Computed change in volume per atom and distance to the site's neighbours of arsenic-doped crystals that contain silicon

For 19 arsenic-doped crystals that contain silicon, change in volume per atom and distance to the site's neighbours were computed with PET-OMAD-S, using UPET, and are collected below.

| crystal | crystal structure | defect | change in volume (%) | mean distance to neighbours (Å) |
|---|---|---|---|---|
| SiSn | zinc blende | As-doped, cell of 32 atoms | −1.18 | 2.4715 |
| Si11Pb | P3m1 | As-doped, cell of 48 atoms | 0.32 | 2.4529 |
| PdSi | P2_13 | As-doped, cell of 32 atoms | 1.17 | 2.8286 |
| Si2GeC | Cm | As-doped, cell of 32 atoms | 0.38 | 2.3523 |
| TaPt4MoSi6 | Pm | As-doped, cell of 24 atoms | 0.98 | 2.6463 |
| TaSi4C5 | P3m1 | As-doped, cell of 40 atoms | 3.47 | 2.2113 |
| Si3Ge5 | Cm | As-doped, cell of 32 atoms | 0.82 | 2.4882 |
| Co3NiSi8 | Pm-3m | As-doped, cell of 24 atoms | 1.17 | 2.3350 |
| SrSi2 | CdI2 type | As-doped, cell of 27 atoms | 0.51 | 2.4857 |
| TiSi | Pnma | As-doped, cell of 32 atoms | 0.37 | 2.5872 |
| Si5Ge9 | R3m | As-doped, cell of 42 atoms | 0.65 | 2.5010 |
| RuSi | P2_13 | As-doped, cell of 32 atoms | 0.92 | 2.7430 |
| CoNi2Si6 | Immm | As-doped, cell of 36 atoms | 1.09 | 2.3650 |
| Pd4Si3Ge | R3 | As-doped, cell of 32 atoms | 0.54 | 2.8255 |
| Si2Ge | P3m1 | As-doped, cell of 36 atoms | 0.20 | 2.4515 |
| MnSi2 | I4/mcm | As-doped, cell of 24 atoms | 0.82 | 2.4449 |
| WMoSi4 | P2_1/m | As-doped, cell of 24 atoms | 0.83 | 2.6450 |
| Si4Ge3 | Imm2 | As-doped, cell of 28 atoms | 0.57 | 2.4393 |
| Hf3Rh3Si2Ge | P-6 | As-doped, cell of 27 atoms | 0.70 | 2.6197 |

Range of change in volume per atom: from −1.18 % for As-doped SiSn up to 3.47 % for As-doped TaSi4C5. Across these crystals, distance to the site's neighbours and change in volume per atom do not follow each other in any evident way. The distance to the site's neighbours of As-doped SiSn is 2.4715 Å, close to the 2.4882 Å of As-doped Si3Ge5, yet the change in volume per atom is −1.18 % for one and 0.82 % for the other.